Calculated band gap and effective electron mass are given for 10 crystals that contain sulfur, using LDA as implemented in VASP. The structures used here come from relaxations with PBE+D3(BJ). The formula alone determines the mean atomic mass listed in the table.

| crystal | structure | mean atomic mass (u) | band gap (eV) | electron mass (mₑ) |
|---|---|---|---|---|
| AlS | P6_3mc | 29.52 | 1.3 | 0.552 |
| GaS | P6_3/mmc | 50.89 | 1.4 | 0.172 |
| Se5S4 | P1 | 58.12 | 0.9 | 0.204 |
| ZrSn3S8 | P2/m | 58.65 | 0.3 | 0.533 |
| Sn3Se2S4 | P-3m1 | 71.37 | 0.7 | 0.324 |
| Se8S | P1 | 73.76 | 0.5 | 0.111 |
| Mo2Se3S | P3m1 | 76.81 | 0.6 | 0.526 |
| In2Se2S | Cm | 83.93 | 0.4 | 0.283 |
| WSeS | P6_3mc | 98.29 | 0.7 | 0.459 |
| BiSbS2I2 | Pmc2_1 | 108.11 | 1.5 | 0.301 |

We see no systematic dependence of band gap on effective electron mass here. The largest effective electron mass in the table belongs to AlS (0.552 mₑ), the smallest to Se8S (0.111 mₑ).